We use the unnamed code to calculate, with rVV10, the effective hole mass and minimum direct gap of 15 crystals that contain molybdenum. The table collects the results. The formula fixes the mean atomic mass, so no calculation enters it.

```
crystal	mean atomic mass (u)	hole mass (mₑ)	minimum direct gap (eV)
W2MoS6 (P3m1)	72.9	0.71	1.41
WMo3S8 (Imm2)	60.7	0.75	1.44
Mo2SeS3 (Pm)	61.2	0.81	1.44
Mo2SeS3 (P3m1)	61.2	0.84	1.14
MoSe2 (P6_3/mmc)	84.6	0.96	1.31
Mo4Se7S (Pm)	80.7	0.96	1.08
W3MoTeSe7 (Cm)	110.7	0.99	1.15
W2Mo2TeSe7 (Cm)	103.3	1.05	1.09
MoTeSe (Pnma)	100.8	1.29	0.94
ZnMoO4 (C2/c)	37.6	1.42	2.65
WMo3Te8 (Imm2)	124.4	1.44	0.89
Mo2Te2SeS (Cm)	93.0	1.46	0.77
WMoTe4 (Cmm2)	131.7	1.57	0.98
CrMo3O12 (Pm)	33.2	1.84	1.38
WMoO6 (Pmn2_1)	47.0	1.85	2.24
```

- The minimum direct gap and the mean atomic mass mostly move in opposite directions in this table.
- The tendency fails for W3MoTeSe7 against Mo4Se7S: the minimum direct gap of W3MoTeSe7 is larger (1.15 eV versus 1.08 eV), and still its mean atomic mass is higher (110.7 u versus 80.7 u).
- If we take the 3 crystals that contain oxygen, their minimum direct gap averages 2.09 eV. The rest average 1.14 eV.